# Crystals of four elements: density, mean nearest-neighbour distance and formation energy

Listed below are 12 crystals of four elements together with their density, mean nearest-neighbour distance and formation energy, as calculated in the unnamed code at the PBEsol level.

```
crystal      structure  density (g/cm³)  mean nearest-neighbour distance (Å)  formation energy (eV/atom)
Hf2TaWO8          Cmm2              9.8                                 2.02                     -2.7908
TiTaV2O8            Cm              5.3                                 1.86                     -2.6928
MgZn3Se2S2        P3m1              4.3                                 2.39                     -0.8845
Nb3CoNi4Si4         Pm              7.5                                 2.35                     -0.6806
Ti2CuAuSi4       P-4m2              6.9                                 2.57                     -0.4779
Al4As2PN           R3m              3.3                                 2.23                     -0.4352
AlGaInP3        C222_1              3.9                                 2.40                     -0.3817
Ca2MgGe2Pb         I-4              4.6                                 2.97                     -0.3115
InAgAuSn          P3m1             10.1                                 2.80                     -0.1356
In4SbAsP2          R3m              5.3                                 2.59                     -0.1306
NiCuAg2Sn4        C2/m              8.5                                 2.61                     -0.1015
Co6PtRh4Ir          P1             12.9                                 2.53                      0.0411
```

The largest mean nearest-neighbour distance in the table belongs to Ca2MgGe2Pb, at 2.97 Å, and the smallest to TiTaV2O8, at 1.86 Å. As a general trend, a crystal with a larger mean nearest-neighbour distance tends to have a higher formation energy too. Compare Ca2MgGe2Pb with Co6PtRh4Ir. The mean nearest-neighbour distance is 2.97 Å for Ca2MgGe2Pb and 2.53 Å for Co6PtRh4Ir, so Ca2MgGe2Pb has the larger mean nearest-neighbour distance, but its formation energy is lower: -0.3115 eV/atom against 0.0411 eV/atom.

Calculations of this kind do not show whether all of these crystals can actually be made, and some of them exist only on paper.